This entry lists 14 crystals of two elements together with their product of resistivity and mean free path and maximum zone-centre phonon frequency without LO shift, which I obtained from PBE calculations in SIESTA.

| crystal | structure | resistivity × mean free path (×10⁻¹⁶ Ω m²) | max. phonon at Γ, no LO shift (cm⁻¹) |
|---|---|---|---|
| CuIr | P4/mmm | 4.498 | 248.6 |
| IrRu | WC type | 5.071 | 218.1 |
| MgPd | CsCl type | 8.123 | 243.7 |
| AuPt | R-3m | 8.409 | 165.5 |
| TiH2 | fluorite | 10.831 | 1277.8 |
| MoP | WC type | 11.284 | 399.9 |
| LaS | rock salt | 11.386 | 254.6 |
| YAu | CsCl type | 12.271 | 105.1 |
| InTe | rock salt | 12.405 | 80.1 |
| MoC | WC type | 16.550 | 600.5 |
| LaH2 | fluorite | 17.254 | 945.8 |
| Ti2Cd | I4/mmm | 18.222 | 274.8 |
| ScSb | rock salt | 42.017 | 205.6 |
| WSi2 | I4/mmm | 49.067 | 439.2 |

WSi2 has the largest product of resistivity and mean free path in the table, 49.067 ×10⁻¹⁶ Ω m², and CuIr the smallest, 4.498 ×10⁻¹⁶ Ω m². I see no clear relation between the product of resistivity and mean free path and the maximum zone-centre phonon frequency without LO shift in this table.